The defect formation energy and gap between filled and empty levels of point defects in crystals that contain tellurium

In this section we look at 10 point defects in crystals that contain tellurium, whose defect formation energy and gap between filled and empty levels were calculated with WC in SIESTA and are given in the table below.

<table>
<tr><th>crystal</th><th>crystal structure</th><th>defect</th><th>defect formation energy (eV)</th><th>gap between filled and empty levels (eV)</th></tr>
<tr><td>KNaTe</td><td>Pnma</td><td>K interstitial, cell of 25 atoms</td><td>1.902</td><td>0.000</td></tr>
<tr><td>Zn5TeC2</td><td>P-62m</td><td>Zn vacancy (site 2 of 2), −2% biaxial strain in the (0001) plane, cell of 23 atoms</td><td>2.176</td><td>0.000</td></tr>
<tr><td>CdCu2SnTe4</td><td>I-42m</td><td>Cd vacancy, cell of 31 atoms</td><td>1.266</td><td>0.000</td></tr>
<tr><td>Sn3TeSeS</td><td>P3m1</td><td>Se interstitial, cell of 25 atoms</td><td>2.261</td><td>0.056</td></tr>
<tr><td>Cd6Te3Se2S</td><td>P3m1</td><td>Se-on-Te antisite (site 3 of 3), cell of 36 atoms</td><td>-0.556</td><td>0.114</td></tr>
<tr><td>TlBiTeSe</td><td>R3m</td><td>Te-on-Se antisite, cell of 28 atoms</td><td>0.443</td><td>0.270</td></tr>
<tr><td>MgCdTe2</td><td>P3m1</td><td>Mg interstitial, cell of 37 atoms</td><td>0.463</td><td>0.507</td></tr>
<tr><td>BiSb3Te3S3</td><td>–</td><td>S-on-Te antisite (site 1 of 3), sheet, cell of 20 atoms</td><td>-0.223</td><td>0.721</td></tr>
<tr><td>CdTe</td><td>zinc blende</td><td>Te vacancy, cell of 31 atoms</td><td>2.179</td><td>1.060</td></tr>
<tr><td>Mg2ZnCdTe4</td><td>Cm</td><td>Te vacancy (next to 3 Mg and 1 Zn), cell of 31 atoms</td><td>3.242</td><td>1.302</td></tr>
</table>

A similar defect formation energy does not guarantee a similar gap between filled and empty levels. For the Zn vacancy in Zn5TeC2 and the Te vacancy in CdTe the defect formation energy is 2.176 eV and 2.179 eV, but the gap between filled and empty levels is 0.000 eV and 1.060 eV. In this table, the defect formation energy and the gap between filled and empty levels show no clear relation to each other.

Here the defects are neutral, and any atoms added or removed are exchanged with the pure elements when computing their energies.